For 12 crystals of four elements, the elastic constant C11, Poisson's ratio and elastic constant C33 given below were calculated with PET-OMat-S+D3(BJ) using UPET. Unlike the other columns, the mean atomic mass comes directly from the formula, not from the calculations.

| crystal | C11 (GPa) | Poisson's ratio | mean atomic mass (u) | C33 (GPa) |
|---|---|---|---|---|
| BaSr2AsP (P4mm) | 40 | 0.4139 | 83.7 | 30 |
| Hf2BrN2Cl (R3m) | 181 | 0.3546 | 83.4 | 32 |
| Zn6Te2Se3S (P3m1) | 94 | 0.3184 | 76.4 | 115 |
| Ga2CdPbAs4 (I-42m) | 73 | 0.3065 | 94.8 | 81 |
| Cs4CdAsP (R3m) | 22 | 0.2875 | 107.1 | 28 |
| Al2GaP2N (P3m1) | 170 | 0.2829 | 33.3 | 229 |
| GaTlTeSe (P-6m2) | 59 | 0.2627 | 120.2 | 46 |
| ZrHfSnSe6 (P312) | 98 | 0.2599 | 95.8 | 47 |
| Al4TeSeS2 (P3m1) | 88 | 0.2577 | 47.3 | 36 |
| Ga3InSe2S2 (P3m1) | 91 | 0.2508 | 68.3 | 44 |
| YScAlN3 (P3m1) | 365 | 0.2495 | 33.8 | 416 |
| BaNb2P2O11 (R-3m) | 186 | 0.2437 | 35.1 | 96 |

YScAlN3 has the highest elastic constant C11 in the table, 365 GPa, and Cs4CdAsP the lowest, 22 GPa. The mean atomic mass and the elastic constant C11 tend to move in opposite directions: a higher mean atomic mass usually means a lower elastic constant C11.

For Hf2BrN2Cl and Al4TeSeS2, the mean atomic mass is 83.4 u and 47.3 u, and the elastic constant C11 is 181 GPa and 88 GPa. Here the crystal with the higher mean atomic mass has the higher elastic constant C11, against the tendency. A second case of this kind involves ZrHfSnSe6 and BaSr2AsP. Here ZrHfSnSe6 has the higher mean atomic mass (95.8 u versus 83.7 u), and still the elastic constant C11 of ZrHfSnSe6, 98 GPa, is higher than that of BaSr2AsP, 40 GPa. Of the crystals listed, 3 contain nitrogen. Their mean elastic constant C11 is 239 GPa, compared with 83 GPa for the others. The mean atomic mass is 83.7 u for BaSr2AsP and 83.4 u for Hf2BrN2Cl, nearly the same. The elastic constant C11, however, is 40 GPa for BaSr2AsP and 181 GPa for Hf2BrN2Cl.